Crystals that contain tin: calculated densities

The values in the table below are the densities of 16 crystals that contain tin, calculated with PBEsol using VASP. The mean atomic mass is listed only for reference, since it follows from the formula rather than from the calculations.

```
crystal        structure  mean atomic mass (u)  density (g/cm³)
GeSn3O8              R3m                 46.40            2.894
GeSnO4              Cmmm                 42.56            6.547
AgAu5Sn6           P-3m1                150.41           11.109
GeSnTe2             P2/m                111.63            6.530
ZrSn3O8               Cm                 47.95            5.551
MgSnSeS             Pmm2                 63.51            4.621
TiAl2WSn2             Cc                 87.18            7.407
InSn3         Cu3Au type                117.74            7.433
ZnCu2SnSeS3           P1                 60.79            4.996
Sc9In2SnB3         P-3m1                 52.36            4.394
TiSnO4            P2_1/c                 38.43            6.188
Au2Sn           P6_3/mmc                170.88           14.396
Cu2Au3Sn              P1                139.45           14.268
Si4Ge7Sn            P3m1                 61.62            4.520
Zn2Sn2SbAs2P          C2                 83.84            5.415
CdSnPbTe3             Cm                136.85            7.457
```

The density and the mean atomic mass broadly go together here, so that a higher density usually comes with a higher mean atomic mass. An example that does not follow the pattern is GeSnO4, whose density of 6.547 g/cm³ exceeds the 4.621 g/cm³ of MgSnSeS, while the mean atomic mass of GeSnO4 (42.56 u) is lower than that of MgSnSeS (63.51 u). You might expect MgSnSeS to be denser than GeSnO4, given its heavier atoms. It is less dense because those atoms take up more room, 22.8 Å³ per atom against 10.8 Å³. As density is the mean atomic mass divided by the volume per atom, the volume difference outweighs the mass difference. TiSnO4 and Si4Ge7Sn go against it too, since TiSnO4 has the higher density (6.188 g/cm³ against 4.520 g/cm³) and yet its mean atomic mass is lower than that of Si4Ge7Sn (38.43 u against 61.62 u). Density is the mean atomic mass divided by the volume per atom, so the heavier atoms of Si4Ge7Sn are outweighed by the room they take up, 22.6 Å³ per atom against 10.3 Å³ for TiSnO4. That is why Si4Ge7Sn ends up the less dense of the two. If you separate out the 3 crystals that contain gold, their mean density is 13.258 g/cm³, against 5.689 g/cm³ for the remaining ones.